## Computed electron affinity, band gap and ionisation energy of films with (100) faces

The electron affinity, band gap and ionisation energy of 6 films with (100) faces were determined by r2SCAN+SOC calculations in the unnamed plane-wave code and are presented below. The geometries used here were obtained from an earlier relaxation with PBEsol.

| crystal | crystal structure | film | electron affinity (eV) | band gap (eV) | ionisation energy (eV) |
|---|---|---|---|---|---|
| Mg3Zn2HgO6(100) | C2 | 9.8 Å | 4.414 | 1.682 | 6.1 |
| ThZrAg2P2O2(100) | – | 8 Å, Zr at the surface | 3.631 | 0.321 | 4.0 |
| Ga3Bi2P(100) | Imm2 | 4.2 Å | 3.615 | 1.109 | 4.7 |
| ThHfAg2P2O2(100) | – | 8 Å, Hf at the surface | 3.614 | 0.442 | 4.1 |
| ThAgPO(100) | – | 8 Å, Th at the surface | 3.078 | 0.181 | 3.3 |
| ZrHfO4(100) | I-4m2 | 8.0 Å | 2.518 | 4.514 | 7.0 |

When sorted by ionisation energy, the crystals appear in precisely the order obtained by sorting them by band gap. The ionisation energy ranges from 3.3 eV for ThAgPO(100) to 7.0 eV for ZrHfO4(100). Averaged over the 3 crystals that contain thorium, the ionisation energy is 3.8 eV. The other crystals average 5.9 eV.